The table below lists the change in volume per atom, gap between filled and empty levels and distance to the site's neighbours of 6 point defects in crystals that contain palladium, all calculated with PBE in the unnamed plane-wave code.

```
crystal,crystal structure,defect,change in volume (%),gap between filled and empty levels (eV),mean distance to neighbours (Å)
Rb4Ni3Pd3S8,C2,"Cr-doped, cell of 36 atoms",0.944,0.260,2.374
Li2PdO2,Immm,6.25% N,0.548,0.496,2.058
ZrPdSn,half-Heusler,"In-doped, cell of 24 atoms",0.263,0.000,2.788
Zr4Pd3PtSi4,Pm,"Sc-doped, cell of 24 atoms",0.032,0.000,3.076
PdTe2,Pa-3,"Cu-doped, cell of 24 atoms",-0.106,0.000,2.754
K2PdBr4,P4/mmm,"Cl-doped, cell of 28 atoms",-0.861,1.213,2.345
```

The distance to the site's neighbours and the gap between filled and empty levels broadly run against each other here. Where the distance to the site's neighbours is larger, the gap between filled and empty levels is mostly smaller. Compare Cl-doped K2PdBr4 with Li2PdO2 with 6.25% N. Although Cl-doped K2PdBr4 has a larger distance to the site's neighbours (2.345 Å versus 2.058 Å), its gap between filled and empty levels is larger (1.213 eV versus 0.496 eV). Cr-doped Rb4Ni3Pd3S8 and Cl-doped K2PdBr4 have almost the same distance to the site's neighbours, 2.374 Å and 2.345 Å, but their gap between filled and empty levels differs clearly, 0.260 eV against 1.213 eV.